# Table of volume per atom, density and formation energy for crystals that contain selenium

For 19 crystals that contain selenium, we calculated the volume per atom, density and formation energy with LDA, running CP2K. Here is what came out. Unlike the other columns, the mean atomic mass comes straight from the formula rather than from the calculations.

| crystal | structure | volume per atom (Å³) | density (g/cm³) | formation energy (eV/atom) | mean atomic mass (u) |
|---|---|---|---|---|---|
| Zn4Se3S | Pm-3m | 17.31 | 6.362 | -0.464 | 66 |
| MoSeS | C2/m | 18.38 | 6.234 | -0.895 | 69 |
| MgCdSe2 | R-3m | 21.15 | 5.783 | -0.813 | 74 |
| ZnIn3Se3S | Pm-3m | 21.75 | 6.479 | -0.472 | 85 |
| Zn3HgSe4 | R3m | 23.29 | 6.351 | -0.541 | 89 |
| Zn3Cd2Se5 | R3m | 23.99 | 5.646 | -0.597 | 82 |
| In2Se3 | R-3m | 24.03 | 6.448 | -0.499 | 93 |
| Mg2SeS | Cm | 24.11 | 2.748 | -1.302 | 40 |
| Mg3Zn5Te2Se6 | P1 | 24.74 | 4.735 | -0.755 | 71 |
| GaBiTeSe2 | P3m1 | 25.59 | 7.322 | -0.272 | 113 |
| YBiSe2S | R3m | 25.81 | 6.277 | -1.205 | 98 |
| Pb2SeS | P4/mmm | 25.82 | 8.448 | -0.555 | 131 |
| Cd4Se3S | Cm | 26.74 | 5.579 | -0.560 | 90 |
| Zn2CdTe2Se | Cm | 27.24 | 5.867 | -0.463 | 96 |
| Tl5CuSe8 | P-42m | 27.59 | 7.383 | -0.155 | 123 |
| Sb3AsTe4Se2 | R3m | 28.07 | 6.558 | -0.099 | 111 |
| SnPbTeSe | Pmm2 | 29.47 | 7.500 | -0.339 | 133 |
| Mg4Te3Se | Pmm2 | 31.16 | 3.724 | -0.897 | 70 |
| Hg4PbTe4Se | R3m | 34.51 | 7.694 | -0.116 | 160 |

None of the other crystals reaches the formation energy of Sb3AsTe4Se2, which is -0.099 eV/atom, and none goes below that of Mg2SeS, which is -1.302 eV/atom. As a rough rule here, the higher the formation energy, the higher the density. The trend does not hold for Cd4Se3S compared with YBiSe2S. With -0.560 eV/atom against -1.205 eV/atom, Cd4Se3S has the higher formation energy, but its density of 5.579 g/cm³ is lower than that of YBiSe2S, which is 6.277 g/cm³. The formation energy barely separates MoSeS from Mg4Te3Se, at -0.895 eV/atom and -0.897 eV/atom, while the density does, at 6.234 g/cm³ and 3.724 g/cm³. Splitting the table, we find a mean formation energy of -0.942 eV/atom for the 4 crystals that contain magnesium and -0.482 eV/atom for the others.

Calculated with LDA, volumes are usually a little below measured values and densities a little above.